Each row of the table is one of 13 crystals that contain copper, with its Fermi velocity, volume per atom, formation energy and density of states near the Fermi level as obtained from PBEsol calculations in VASP 6.6.1.

| crystal | structure | mean Fermi velocity (×10⁵ m/s) | volume per atom (Å³) | formation energy (eV/atom) | DOS within 0.2 eV of the Fermi level (states/eV per atom) |
|---|---|---|---|---|---|
| In3Cu | I4/mmm | 12.680 | 21.01 | 0.175 | 0.4 |
| GaCu2Au | Heusler | 11.823 | 13.70 | -0.095 | 0.3 |
| AlCuAg | I4mm | 11.064 | 14.13 | -0.129 | 0.2 |
| InCuSn | Cm | 10.989 | 20.73 | 0.080 | 0.3 |
| In2CoCu | P4/mmm | 5.830 | 15.47 | 0.093 | 0.4 |
| CuBiO2 | P4mm | 5.295 | 13.98 | -0.776 | 0.2 |
| CuIrSbAs | P3m1 | 5.243 | 17.90 | -0.081 | 0.6 |
| TaCo2Cu | P4/mmm | 4.199 | 11.93 | -0.173 | 0.2 |
| InCoCu2 | P4mm | 3.343 | 13.18 | 0.150 | 0.7 |
| Co2NiCu | P4/mmm | 2.477 | 10.64 | 0.121 | 1.3 |
| Ti2NiCu | P4/mmm | 2.323 | 13.52 | -0.202 | 1.4 |
| Zr2CoCu | Pm | 2.294 | 16.41 | -0.253 | 0.9 |
| Ti2CuIr | P4/mmm | 2.092 | 14.23 | -0.483 | 0.9 |

In this table, a higher density of states near the Fermi level mostly goes along with a lower Fermi velocity. One exception is In3Cu compared with CuBiO2: its density of states near the Fermi level is higher, 0.4 states/eV per atom against 0.2 states/eV per atom, but its Fermi velocity of 12.680 ×10⁵ m/s is higher than the 5.295 ×10⁵ m/s of CuBiO2.